This table contains 15 crystals that contain phosphorus. Their band gap, effective hole mass, effective electron mass and formation energy were not taken from experiment but calculated with PBEsol in VASP 6.6.1.

```
crystal	structure	band gap (eV)	hole mass (mₑ)	electron mass (mₑ)	formation energy (eV/atom)
GaIn5As2P4	P1	0.38	0.10	0.035	-0.2160
ZnIn4P4S	R3m	0.52	0.16	0.065	-0.2892
Li4CdP2	R-3m	0.56	0.62	0.452	-0.5148
NaZnP	half-Heusler	0.62	0.15	0.058	-0.2238
Al2Ga6As7P	P3m1	0.62	0.15	0.069	-0.3415
Al2GaIn2As2P3	Pm	0.63	0.21	0.107	-0.3288
Ca6AsPN2	P4/mmm	0.65	0.21	0.253	-1.1325
K4BiPCl12	R-3m	0.74	1.98	1.315	-1.3369
Rb4HgP2	R-3m	0.76	1.78	0.281	-0.3476
MgSnAsP	I2_12_12_1	0.86	0.20	0.087	-0.2789
Zn4SiSn3P8	C2	1.06	0.20	0.315	-0.2017
Ga5As2P3	C2	1.25	0.16	0.077	-0.3662
MgCdSi2P4	I-4	1.33	0.35	0.409	-0.3108
Lu2VPO8	I-4m2	3.06	8.20	1.742	-3.0788
Li3PO4	Pmn2_1	5.95	3.13	0.612	-2.4894
```

Crystals with a larger effective hole mass tend to have a larger effective electron mass as well. An exception to this tendency is Al2GaIn2As2P3: its effective hole mass is larger than that of Zn4SiSn3P8 (0.21 mₑ against 0.20 mₑ), yet its effective electron mass is smaller (0.107 mₑ against 0.315 mₑ). The largest effective electron mass in the table is found for Lu2VPO8 (1.742 mₑ), the smallest for GaIn5As2P4 (0.035 mₑ).

With PBEsol, the calculated band gaps are usually smaller than the measured values.